# Calculated transverse speed of sound, elastic constant C33 and elastic constant C44 of crystals that contain gallium

The following table contains the transverse speed of sound, elastic constant C33 and elastic constant C44 of 15 crystals that contain gallium. None of the values are measured. They were obtained from calculations with MACE-MPA-0 in MACE.

```
crystal              transverse speed of sound (km/s)  C33 (GPa)  C44 (GPa)
AlGaO3 (R3m)                                     4.46      341.0      112.0
Sc2GaInO6 (P-6m2)                                3.56      226.7       79.8
YScGaN3 (P3m1)                                   3.68      339.7       74.5
GaInO3 (R-3)                                     3.27      269.1       66.2
Mg2GaIn3O8 (R-3m)                                3.23      237.7       53.1
Ga3CuAs2Se2 (P-4m2)                              2.35       78.3       38.6
Al2Ga3SbP4 (R3m)                                 3.08      146.5       33.5
GaIn2Sb2P (I-4m2)                                2.07       67.5       31.6
Ga6As3P2N (P3m1)                                 2.47      145.0       30.2
Al4Ga3As7 (R3m)                                  2.85      138.6       29.9
Ga2GeS (I-42d)                                   2.27       69.0       27.4
GaCd2AgSe4 (I-42m)                               1.61       48.0       19.7
GaIn5As5P (P3m1)                                 2.08      100.3       19.5
Ga4C (R-3m)                                      1.82       98.4       17.4
GaAg2BiO4 (P-3m1)                                1.74      272.8       15.0
```

A higher transverse speed of sound usually goes together with a higher elastic constant C33 in this table. A case that does not fit is that of Al4Ga3As7 and GaAg2BiO4. The transverse speed of sound is 2.85 km/s for Al4Ga3As7 and 1.74 km/s for GaAg2BiO4, and the elastic constant C33 is 138.6 GPa and 272.8 GPa, so the crystal with the higher transverse speed of sound here has the lower elastic constant C33. Of the crystals listed, 5 contain oxygen. Their mean elastic constant C33 is 269.5 GPa, while the mean for all others is 123.1 GPa. The values of elastic constant C33 span the interval between GaCd2AgSe4, at 48.0 GPa, and AlGaO3, at 341.0 GPa.